## Density and formation energy of crystals that contain platinum

We calculated the density and formation energy of 7 crystals that contain platinum with PET-OMat-S, using UPET. The table collects the results.

```
crystal,structure,density (g/cm³),formation energy (eV/atom)
Fe5Ni4Pt3,Pm,12.114,-0.14
Pd2PtIrSi4,Pm,9.862,-0.63
Fe4Co5Pt,Cmmm,9.872,0.04
Mn2Co3Pt2,I4/mmm,13.140,-0.05
PdPt2Si,P2_1/m,13.234,-0.42
Fe2CoPt,Pmm2,11.976,-0.10
Ga8AgPt,C222,7.558,-0.13
```

Knowing the density of a crystal in this table tells us little about its formation energy. Pd2PtIrSi4 and Fe4Co5Pt have nearly the same density, 9.862 g/cm³ and 9.872 g/cm³, but clearly different formation energies: -0.63 eV/atom against 0.04 eV/atom.